Band gaps across crystals of space group P-43m

We ran MS2 in GPAW on 8 crystals of space group P-43m. What came out is the band gaps you see in the table. The structures weren't relaxed with the same method. That was done beforehand with r2SCAN. The mean atomic mass isn't a calculated result. It follows straight from the formula.

| crystal | band gap (eV) | mean atomic mass (u) |
|---|---|---|
| AlIn3P4 | 1.68 | 61.92 |
| Ga3AlAs4 | 1.29 | 66.98 |
| Sn3P4 | 1.26 | 68.58 |
| Si3P4 | 0.75 | 29.74 |
| Ge3P4 | 0.57 | 48.83 |
| ZnGa3N4 | 0.00 | 41.32 |
| Ta3SiC4 | 0.00 | 77.37 |
| Zn3GaN4 | 0.00 | 40.24 |

Sort by the band gap and look at the mean atomic mass. It jumps around. No clear relation. Follow one element down its group: Si3P4 0.75 eV, Ge3P4 0.57 eV, Sn3P4 1.26 eV. The band gap neither rises nor falls the whole way.